For 9 point defects in crystals that contain selenium, the change in volume per atom, distance to the site's neighbours and maximum gap near the Fermi level were calculated with r2SCAN+D3(BJ) using the unnamed plane-wave code, and the results are given below.

| crystal | crystal structure | defect | change in volume (%) | mean distance to neighbours (Å) | max. gap near the Fermi level (eV) |
|---|---|---|---|---|---|
| InSe | R3m | C-doped, cell of 28 atoms | −3.596 | 2.15 | 0.48 |
| Cu2GeSe2S | Cmc2_1 | P-doped, cell of 36 atoms | −0.237 | 2.25 | 0.31 |
| WMoSe2S2 | P3m1 | As-doped, cell of 48 atoms | −0.434 | 2.54 | 0.59 |
| W2SeS3 | P-3m1 | 16.7% As | 0.841 | 2.60 | 0.60 |
| Ga3InTe2Se2 | P3m1 | Cd-doped, cell of 32 atoms | −1.346 | 2.62 | 0.50 |
| HfSe2 | CdI2 type | 25% In | 0.072 | 2.74 | 0.52 |
| Sb2TeSe2 | R3m | P-doped, cell of 35 atoms | −1.263 | 2.86 | 0.48 |
| W2Mo2TeSe7 | Cm | Bi-doped, cell of 48 atoms | 0.212 | 2.88 | 0.70 |
| Bi2Se3 | R-3m | I-doped, cell of 35 atoms | 2.336 | 3.20 | 0.72 |

The maximum gap near the Fermi level is largest for I-doped Bi2Se3 (0.72 eV) and smallest for P-doped Cu2GeSe2S (0.31 eV). Where the maximum gap near the Fermi level is larger, the change in volume per atom is mostly larger too. Cd-doped Ga3InTe2Se2 and P-doped Cu2GeSe2S go against this tendency. The maximum gap near the Fermi level of Cd-doped Ga3InTe2Se2 is larger (0.50 eV against 0.31 eV), yet its change in volume per atom is smaller: −1.346 % against −0.237 %. Of the crystals, 3 contain tungsten. Their mean maximum gap near the Fermi level is 0.63 eV, compared with 0.50 eV for the remainder.